## Niobium vacancies: defect formation energy and density of states near the Fermi level

We calculated the defect formation energy and density of states near the Fermi level of 12 niobium vacancies. The method was PBEsol, and the program was VASP 6.6.1.

| crystal | crystal structure | defect | defect formation energy (eV) | DOS within 0.4 eV of the Fermi level (states/eV per atom) |
|---|---|---|---|---|
| NbGe2 | P6_222 | Nb vacancy, cell of 26 atoms | 2.9 | 0.366 |
| TiNbMoSi6 | P2 | Nb vacancy, cell of 35 atoms | 3.9 | 0.344 |
| TiNb2MoN4 | Pmm2 | Nb vacancy (site 2 of 2), cell of 31 atoms | 2.0 | 0.277 |
| TaNb2CN2 | P-6m2 | Nb vacancy, +1.5% biaxial strain in the (0001) plane, cell of 23 atoms | 4.3 | 0.330 |
| TiTa2NbC4 | P2/m | Nb vacancy, cell of 31 atoms | 5.5 | 0.274 |
| Zr2Nb3SiCN3 | Cm | Nb vacancy (6-fold site), cell of 29 atoms | 2.0 | 0.382 |
| NbMoC2 | P-3m1 | Nb vacancy, cell of 35 atoms | 5.0 | 0.572 |
| NbMo2CN2 | P-6m2 | Nb vacancy, cell of 23 atoms | 3.0 | 0.304 |
| ScNbSi4 | I4/mmm | Nb vacancy, cell of 23 atoms | 2.2 | 0.480 |
| Ta2Nb3CN4 | Cm | Nb vacancy (next to 3 C and 3 N), cell of 29 atoms | 4.4 | 0.288 |
| TiNb2AlC2 | P3m1 | Nb vacancy (site 1 of 4), cell of 47 atoms | 4.2 | 0.355 |
| NbW3 | P4/mmm | Nb vacancy, cell of 31 atoms | 4.9 | 0.564 |

The density of states near the Fermi level of the Nb vacancy in NbMoC2 is the highest in this set, at 0.572 states/eV per atom. At the other end, the Nb vacancy in TiTa2NbC4 has a density of states near the Fermi level of 0.274 states/eV per atom. Defect formation energy and density of states near the Fermi level show no clear relation in this table. Of the crystals listed, 3 contain tantalum. These have a mean density of states near the Fermi level of 0.297 states/eV per atom, compared with 0.405 states/eV per atom for the remainder. The defects considered here carry no charge. Atoms removed or added are exchanged with the pure elements.